**Results for crystals that contain titanium: mean nearest-neighbour distance, Drude plasma energy and density of states near the Fermi level**

For 16 crystals that contain titanium we compute the mean nearest-neighbour distance, Drude plasma energy and density of states near the Fermi level with PBEsol in the unnamed code. The table gives the values. The mean atomic mass does not come from the calculations. It follows from the formula.

| crystal | structure | mean nearest-neighbour distance (Å) | mean atomic mass (u) | Drude plasma energy (eV) | DOS within 0.2 eV of the Fermi level (states/eV per atom) |
|---|---|---|---|---|---|
| TiNi3 | Cu3Au type | 2.52 | 55.99 | 2.54 | 0.45 |
| Ti3InC | Pm-3m | 2.27 | 54.09 | 2.83 | 0.67 |
| HfTi2C3 | I4/mmm | 2.14 | 51.71 | 2.86 | 0.14 |
| TiTa2VC2 | P3m1 | 2.11 | 80.79 | 2.94 | 0.65 |
| TiCu4Ir | F-43m | 2.49 | 82.38 | 3.21 | 0.79 |
| TiAlCoIr | P4mm | 2.54 | 81.50 | 3.25 | 0.72 |
| Ti2C | CdI2 type | 2.10 | 35.91 | 3.37 | 0.75 |
| ZrTi2C3 | P-3m1 | 2.20 | 37.17 | 3.48 | 0.15 |
| TiAu | P4/nmm | 2.70 | 122.42 | 4.02 | 0.52 |
| ZrTiGe | I4/mmm | 2.62 | 70.57 | 4.09 | 0.63 |
| TiAlIrW | F-43m | 2.66 | 112.73 | 4.92 | 1.03 |
| TiPt | Pmma | 2.72 | 121.47 | 5.02 | 0.98 |
| TiCuRu2 | P4/mmm | 2.58 | 78.39 | 5.14 | 1.09 |
| TiAg3 | P4/mmm | 2.82 | 92.87 | 5.38 | 0.81 |
| TiTa3 | Cmmm | 2.82 | 147.68 | 6.56 | 1.59 |
| TiNbMo2 | F-43m | 2.74 | 83.17 | 7.71 | 1.04 |

- In most cases a higher density of states near the Fermi level comes with a higher Drude plasma energy.
- A case that does not fit is the comparison of Ti3InC (density of states near the Fermi level 0.67 states/eV per atom, Drude plasma energy 2.83 eV) with ZrTi2C3 (density of states near the Fermi level 0.15 states/eV per atom, Drude plasma energy 3.48 eV), where the higher density of states near the Fermi level is accompanied by a lower Drude plasma energy.
- TiCu4Ir and ZrTiGe contradict the tendency too. The density of states near the Fermi level is 0.79 states/eV per atom for TiCu4Ir and 0.63 states/eV per atom for ZrTiGe, so TiCu4Ir has the higher density of states near the Fermi level, yet the Drude plasma energy of TiCu4Ir, at 3.21 eV, is lower than the value of 4.09 eV for ZrTiGe.
- For the 5 crystals that contain carbon, the mean density of states near the Fermi level is 0.47 states/eV per atom, compared with 0.88 states/eV per atom for the rest.